The formation energy and density of crystals that contain oxygen, as calculated

Here are 13 crystals that contain oxygen with their formation energy and density, calculated with MACE-MPA-0 using MACE. Only the mean atomic mass is not a result of the calculations, since it follows from the formula.

```
crystal              mean atomic mass (u)  formation energy (eV/atom)  density (g/cm³)
NaO (P4_2/mmc)                         19                       -0.81             1.88
Mg2ZnSnO4 (P4/mmm)                     37                       -1.79             5.20
CaMgSn2O6 (R3)                         40                       -2.32             5.21
ZrO2 (Pbcn)                            41                       -3.50             5.15
Ti2AgSbO6 (R3)                         42                       -2.27             4.88
BiPO5 (Cc)                             46                       -1.62             5.20
BaCaZrNbO6 (Amm2)                      46                       -3.09             5.28
LuAlGaInO6 (Cm)                        48                       -2.57             6.74
Zr3HfO8 (Pmm2)                         48                       -3.54             6.89
MgOsO3 (R-3c)                          53                       -1.60             8.22
BaSrZrSnO6 (I4/mmm)                    53                       -2.85             6.00
Ba2ScSbO6 (Fm-3m)                      54                       -2.82             6.23
NbInPb2O6 (P4/mmm)                     72                       -1.84             8.28
```

Looking at density, NbInPb2O6 comes out highest at 8.28 g/cm³ and NaO lowest at 1.88 g/cm³. Crystals with a higher density mostly have a higher mean atomic mass as well, though not in every case. Mg2ZnSnO4 and Ti2AgSbO6 go the other way. The density is 5.20 g/cm³ for Mg2ZnSnO4 and 4.88 g/cm³ for Ti2AgSbO6, so higher for Mg2ZnSnO4, but the mean atomic mass of Mg2ZnSnO4 is lower, 37 u against 42 u. Volume per atom explains it: 14.3 Å³ for Ti2AgSbO6 against 11.8 Å³ for Mg2ZnSnO4. Dividing the heavier mean mass of Ti2AgSbO6 by that larger volume still leaves it with the lower density.